Maximum shift of a host atom, defect formation energy and density of states near the Fermi level of point defects in crystals that contain silicon

The values of maximum shift of a host atom, defect formation energy and density of states near the Fermi level in this table are calculated, not measured. They come from PBE runs in GPAW for 11 point defects in crystals that contain silicon.

\begin{tabular}{lrrrrr}
\hline
crystal & crystal structure & defect & max. shift of a host atom (Å) & defect formation energy (eV) & DOS within 0.4 eV of the Fermi level (states/eV per atom) \\
\hline
NbSi5C6 & P3m1 & C vacancy (site 2 of 6), cell of 47 atoms & 0.099 & 3.08 & 0.230 \\
Si6GeC5 & Cm & Ge-on-C antisite (site 1 of 5), cell of 24 atoms & 0.380 & 2.74 & 0.122 \\
La2SiGe & Amm2 & La vacancy (15-fold site), cell of 31 atoms & 0.150 & 2.66 & 0.800 \\
CaSi2 & R-3m & Si vacancy (site 2 of 2), cell of 23 atoms & 0.131 & 2.27 & 0.261 \\
NiSi2 & fluorite & Ni vacancy, cell of 23 atoms & 0.162 & 1.24 & 0.300 \\
Ta2Si & antifluorite & Ta vacancy, cell of 23 atoms & 0.042 & 0.95 & 0.643 \\
Si2C & Imm2 & Si vacancy (next to 2 C), cell of 29 atoms & 0.528 & 0.31 & 0.038 \\
ZrCuSiAs & P4/nmm & Cu vacancy, cell of 31 atoms & 0.068 & 0.01 & 0.202 \\
Si3GeC2 & Pmm2 & Si-on-Ge antisite, cell of 24 atoms & 0.123 & -0.25 & 0.130 \\
SiGe2C & P3m1 & Si-on-Ge antisite (next to 3 C and 1 Si), cell of 36 atoms & 0.106 & -0.36 & 0.161 \\
Ca2Si3C & R32 & C vacancy, cell of 23 atoms & 0.593 & -0.90 & 0.292 \\
\hline
\end{tabular}

In this set, the density of states near the Fermi level does not follow the maximum shift of a host atom in any clear way. Split the table into the 6 crystals that contain carbon and the rest. The mean maximum shift of a host atom is 0.305 Å for the first group and 0.111 Å for the second. The C vacancy in Ca2Si3C has the largest maximum shift of a host atom in the table, at 0.593 Å. The Ta vacancy in Ta2Si has the smallest, at 0.042 Å. All defects here carry no charge. Atoms are exchanged with the pure elements in computing their energies.